In the table I have put together the ionisation energy, band gap and electron affinity of 13 films with (11-20) faces. I calculated every value myself in VASP at the HSEsol level. The crystal structures used here had already been relaxed with PBEsol.

```
crystal            crystal structure             film  ionisation energy (eV)  band gap (eV)  electron affinity (eV)
Hg2TeSe(11-20)                   R3m           11.2 Å                   5.535           0.89                    4.65
Ge(11-20)                   P6_3/mmc  4.0 Å, H-capped                   5.900           3.45                    2.45
AlInSbAs(11-20)                  R3m            4.3 Å                   5.610           2.08                    3.53
MgZnNF(11-20)                  P-6m2            3.5 Å                   6.020           3.49                    2.53
Al2InP3(11-20)                  P3m1            7.9 Å                   6.089           2.02                    4.06
Mg3P2(11-20)                   P-3m1           12.4 Å                   4.708           1.59                    3.12
BiSb(11-20)                      R3m            8.9 Å                   4.602           0.31                    4.29
Cd2HgTe2Se(11-20)               P3m1            6.8 Å                   5.757           1.89                    3.86
Al5As2P3(11-20)                  R3m            3.9 Å                   6.376           2.79                    3.59
VInC2(11-20)                     R3m           10.2 Å                   4.553           0.98                    3.57
MgZnTe2(11-20)                   R3m            6.6 Å                   6.010           2.54                    3.47
Pb5Te4Se(11-20)                 R-3m            4.5 Å                   5.086           1.61                    3.48
ScCuS2(11-20)                   P3m1            5.6 Å                   5.632           1.94                    3.69
```

In general I found that a larger band gap goes together with a higher ionisation energy, but not in every case. An example that breaks the pattern is Ge(11-20) compared with Al2InP3(11-20). Its band gap (3.45 eV) is larger than that of Al2InP3(11-20) (2.02 eV), and still its ionisation energy (5.900 eV) is lower than the 6.089 eV of Al2InP3(11-20).